**Table of density of states near the Fermi level and surface energy for films with (010) faces**

Scope: 9 films with (010) faces. Quantities: density of states near the Fermi level and surface energy. Method: PBEsol, run in Quantum ESPRESSO 7.5.

| crystal | crystal structure | film | DOS within 0.2 eV of the Fermi level (states/eV per atom) | surface energy (J/m²) |
|---|---|---|---|---|
| PtRu5(010) | Pmmn | 12.9 Å | 1.2 | 3.353 |
| ZrWSi(010) | Ima2 | 6.2 Å | 1.2 | 3.013 |
| NbW4(010) | Fmmm | 4.5 Å | 1.1 | 3.272 |
| HfMoSi(010) | Pnma | 5.2 Å | 0.9 | 2.893 |
| ScTaPt2(010) | Amm2 | 4.4 Å | 0.9 | 2.069 |
| CoNiB2(010) | Amm2 | 4.3 Å | 0.6 | 3.262 |
| TaNbAsP(010) | Imm2 | 6.8 Å | 0.6 | 2.708 |
| SrCaCdPt2(010) | Imm2 | 5.8 Å | 0.4 | 0.989 |
| Ti2CN(010) | C2/m | 7.5 Å | 0.4 | 3.468 |

Ti2CN(010) has the highest surface energy in the table, 3.468 J/m², and SrCaCdPt2(010) the lowest, 0.989 J/m². For these crystals, the surface energy is not a useful indicator of the density of states near the Fermi level.

With a surface energy of 3.272 J/m² for NbW4(010) and 3.262 J/m² for CoNiB2(010), the two are almost equal in surface energy. Their density of states near the Fermi level, at 1.1 states/eV per atom and 0.6 states/eV per atom, is not. For the 3 crystals that contain platinum, the mean surface energy is 2.137 J/m², compared with 3.103 J/m² for the others.